Point defects in crystals that contain copper compared by change in volume per atom, distance to the site's neighbours and density of states near the Fermi level

The table below lists the change in volume per atom, distance to the site's neighbours and density of states near the Fermi level of 15 point defects in crystals that contain copper, all calculated with PBEsol in VASP 6.6.1.

\begin{tabular}{lrrrrr}
\hline
crystal & crystal structure & defect & change in volume (\%) & mean distance to neighbours (Å) & DOS within 0.4 eV of the Fermi level (states/eV per atom) \\
\hline
Ti2AlCu & P4/mmm & 25\% Pb & 3.424 & 2.911 & 1.01 \\
Cu3Ag3Sn2 & Pmm2 & 12.5\% In & -0.199 & 2.870 & 0.27 \\
Cu3Au3Sn5Bi & P3m1 & 11.1\% Ag & 0.037 & 2.839 & 0.36 \\
Cu2AuSn & Amm2 & 12.5\% Li & 0.261 & 2.783 & 0.28 \\
Al2Cu & P-3m1 & Ag-doped, +2\% biaxial strain in the (0001) plane, cell of 27 atoms & 0.816 & 2.770 & 0.30 \\
CuAu & P4/mmm & 6.25\% Ag & -0.162 & 2.727 & 0.28 \\
Ni3Cu3Sn2 & P-6m2 & 11.1\% Ag & 1.865 & 2.701 & 0.53 \\
Cu2AgPt & Pmm2 & 25\% Mn & 1.905 & 2.685 & 0.40 \\
Ga2Cu & P4/mmm & 25\% Pt, −0.75\% biaxial strain in the (001) plane & 1.119 & 2.676 & 0.26 \\
Al4Co2CuIr & R-3m & Au-doped, cell of 32 atoms & 1.456 & 2.601 & 0.46 \\
MgCuBi & half-Heusler & Ge-doped, cell of 24 atoms & -2.859 & 2.571 & 0.17 \\
ZrCuSi2 & P4/nmm & Au-doped, cell of 32 atoms & 1.315 & 2.570 & 0.37 \\
LaCuSi & P6\_3/mmc & Zn-doped, cell of 24 atoms & 0.581 & 2.522 & 0.71 \\
CoCuSi2 & Pmc2\_1 & 25\% Pt & 4.134 & 2.444 & 0.33 \\
MgCuAs & P4/nmm & C-doped, cell of 24 atoms & -4.216 & 2.426 & 0.15 \\
\hline
\end{tabular}

Of the crystals in the table, CoCuSi2 with 25% Pt has the largest change in volume per atom, 4.134 %, and C-doped MgCuAs has the smallest, -4.216 %. Compare the density of states near the Fermi level with the change in volume per atom: where one is higher, the other is usually larger too. A counterexample is found in Zn-doped LaCuSi and CoCuSi2 with 25% Pt: 0.71 states/eV per atom against 0.33 states/eV per atom in density of states near the Fermi level, so Zn-doped LaCuSi has the higher density of states near the Fermi level, but 0.581 % against 4.134 % in change in volume per atom, so its change in volume per atom is smaller. Compare also Cu3Au3Sn5Bi with 11.1% Ag with Ga2Cu with 25% Pt. With 0.36 states/eV per atom against 0.26 states/eV per atom, Cu3Au3Sn5Bi with 11.1% Ag has the higher density of states near the Fermi level, while its change in volume per atom is smaller: 0.037 % for Cu3Au3Sn5Bi with 11.1% Ag and 1.119 % for Ga2Cu with 25% Pt.